Films that contain gallium: electron affinity and band gap

For 15 films that contain gallium we calculated the electron affinity and band gap with HSE06@PBE in GPAW 26.7.0, and the results are gathered in the table below. Structure relaxation was done separately with PBEsol before the calculations shown here.

| crystal | crystal structure | film | electron affinity (eV) | band gap (eV) |
|---|---|---|---|---|
| Al2GaAs3(010) | Imm2 | 6.0 Å | 4.7 | 0.9 |
| AlGaO3(11-20) | R3c | 7.3 Å | 4.4 | 4.0 |
| Ga2O3(100) | – | 12 Å, Ga at the surface | 4.4 | 4.0 |
| Ga3AsP2(100) | Cmc2_1 | 5.8 Å | 4.3 | 1.6 |
| Ga3NO3(0001) | P6_3/m | 6.2 Å | 4.3 | 3.0 |
| GaInO3(0001) | R-3 | 14.1 Å | 4.2 | 3.3 |
| GaP(110) | zinc blende | 15.4 Å | 4.0 | 1.7 |
| GaAlAs2(11-20) | R3m | 18.0 Å | 4.0 | 1.5 |
| AlGa3As2P2(010) | Cm | 7.9 Å | 3.9 | 1.8 |
| GaAs(110) | zinc blende | 16.1 Å | 3.8 | 1.5 |
| Ga3AlN4(11-20) | P3m1 | 4.7 Å | 3.7 | 2.7 |
| Ga2AsP(010) | Cm | 17.6 Å | 3.6 | 1.8 |
| AlGaPN(010) | Cm | 7.0 Å | 3.5 | 1.8 |
| GaAgSe2(110) | I-42d | 4.2 Å | 3.5 | 3.2 |
| LiGaS2(100) | Pna2_1 | 9.8 Å | 3.2 | 3.6 |

Splitting the table helps here: the 4 crystals that contain oxygen reach a mean band gap of 3.6 eV, and the remaining ones 2.0 eV. We could not find any clear connection between the electron affinity and the band gap in these crystals.